Mean nearest-neighbour distance and formation energy of crystals of three elements

The table below gives the mean nearest-neighbour distance and formation energy of 8 crystals of three elements, calculated with PET-OMAD-S in UPET 0.3.1. The mean atomic mass is not a calculated result but follows directly from the chemical formula.

| crystal | structure | mean atomic mass (u) | mean nearest-neighbour distance (Å) | formation energy (eV/atom) |
|---|---|---|---|---|
| Zn3Pt4Sn3 | P2/m | 133.26 | 2.60 | -0.4301 |
| HfCu4S4 | I-42m | 62.32 | 2.30 | -0.6265 |
| GaIn3P4 | I422 | 67.26 | 2.70 | 0.2388 |
| Ge5Sn3Sb4 | P2 | 100.53 | 2.86 | 0.1324 |
| Na4Sb3Br3 | Cm | 69.70 | 2.85 | -0.7976 |
| RuMoN2 | P3m1 | 56.26 | 2.08 | -0.0353 |
| LaPdPb2 | P4/mmm | 164.93 | 3.26 | -0.4487 |
| TiVC2 | P-6m2 | 30.71 | 2.03 | -0.4862 |

The mean atomic mass and the mean nearest-neighbour distance broadly rise together: entries whose mean atomic mass is higher mostly have a mean nearest-neighbour distance that is larger too. An exception is Zn3Pt4Sn3 compared with Na4Sb3Br3: although the mean atomic mass of Zn3Pt4Sn3 is higher (133.26 u against 69.70 u), its mean nearest-neighbour distance is smaller (2.60 Å against 2.85 Å). At 3.26 Å, the mean nearest-neighbour distance of LaPdPb2 exceeds that of every other entry, and at 2.03 Å, the mean nearest-neighbour distance of TiVC2 is below all the rest.